Results for crystals of space group P-62m that contain indium: density and lattice parameter a

The table lists the density and lattice parameter a of 10 crystals of space group P-62m that contain indium, calculated with PET-MAD-S 1.6 in UPET. The column for mean atomic mass follows directly from each formula and involves no calculation of the crystal.

```
crystal     density (g/cm³)  a (Å)  mean atomic mass (u)
Mg5In                  2.91  5.512                    39
Ga2InAg3C3             7.03  6.194                    68
LaInPd                 8.25  7.741                   120
Ga2InTl3C3             8.47  6.082                   100
LaInRh                 8.54  7.581                   119
LaInAu                 9.81  7.831                   150
Ga2InAu3C3            10.13  6.272                    98
Ti3In3Ir2             10.23  7.389                   109
LaInPt                10.40  7.714                   150
LuInPd                10.63  7.644                   132
```

As a rule, the lattice parameter a is larger for the crystals whose mean atomic mass is higher. Ga2InTl3C3 departs from the tendency relative to Ga2InAg3C3: a higher mean atomic mass (100 u against 68 u) with a smaller lattice parameter a (6.082 Å against 6.194 Å). The lattice parameter a is largest for LaInAu, at 7.831 Å, and smallest for Mg5In, at 5.512 Å. Mean lattice parameter a: 7.717 Å for the 4 crystals that contain lanthanum, 6.516 Å for the rest.